We report the work function and energy above the bulk of 20 sheets that contain tellurium. Each value was calculated with PBE+D3(BJ), as implemented in VASP 6.6.1.

| crystal | form | work function (eV) | energy above the bulk (J/m²) |
|---|---|---|---|
| PtTe | 3 layers | 4.52 | 0.981 |
| ZrTe2 | 4 layers | 4.88 | 0.621 |
| Nb4SiTe4 | 2 layers | 4.75 | 0.497 |
| VAlTe4 | 2 layers | 4.89 | 0.576 |
| WTe2 | single layer | 4.34 | 0.575 |
| ZrTiTe4 | single layer | 4.85 | 0.600 |
| VTe2 | 5 layers | 4.60 | 0.662 |
| CeTe3 | 2 layers | 4.58 | 0.548 |
| Sn2TeSe2S | 2 layers | 5.35 | 0.364 |
| CuTe | 3 layers | 4.34 | 0.586 |
| TaAlTe4 | 2 layers | 4.96 | 0.513 |
| Ge2P2Te | single layer | 4.92 | 0.650 |
| SiTe2 | 5 layers | 4.72 | 0.458 |
| NbAlTe4 | 2 layers | 4.98 | 0.519 |
| B2TeS2 | 2 layers | 3.64 | 0.471 |
| HfTaTe2S2 | single layer | 4.60 | 0.550 |
| FeRuTeC | 2 layers | 4.15 | 0.650 |
| Ce2TeI2 | 2 layers | 3.79 | 0.270 |
| TaSnTe4 | 2 layers | 4.94 | 0.499 |
| Hf3Te2Se3S | 2 layers | 4.91 | 0.447 |

No systematic trend connects the energy above the bulk with the work function in the table. Values of the work function lie between 3.64 eV, for B2TeS2, and 5.35 eV, for Sn2TeSe2S.